I calculated the densities of states near the Fermi level for 10 crystals that contain molybdenum with HSE06, using the unnamed plane-wave code, and list the results below. The crystal structures were relaxed beforehand with r2SCAN. The mean atomic mass needs no calculation. I derived it from the formula of each crystal.

```
crystal            DOS within 0.2 eV of the Fermi level (states/eV per atom)  mean atomic mass (u)
Ta3Mo (Cmcm)                                                           0.821                   160
Ta2WMo3 (P4/mmm)                                                       0.383                   139
TiTa4Mo5 (P4/mmm)                                                      0.793                   125
AgPtMo2 (Pmm2)                                                         0.443                   124
TaWMo2P4 (Pmm2)                                                        0.347                    85
MoAs2 (C2/m)                                                           0.216                    82
TiCo2Mo (Cmmm)                                                         0.724                    65
AlCuMo (Imma)                                                          0.311                    62
MoP2 (Cmc2_1)                                                          0.120                    53
Ti3Al2Mo (P-3m1)                                                       0.251                    49
```

On the whole, the density of states near the Fermi level rises with the mean atomic mass, though not for every pair. The tendency does not hold for Ta2WMo3 and TiCo2Mo. Although Ta2WMo3 has the higher mean atomic mass, 139 u compared with 65 u, its density of states near the Fermi level of 0.383 states/eV per atom is lower than the 0.724 states/eV per atom of TiCo2Mo. Of all entries, Ta3Mo shows the highest density of states near the Fermi level (0.821 states/eV per atom) and MoP2 the lowest (0.120 states/eV per atom).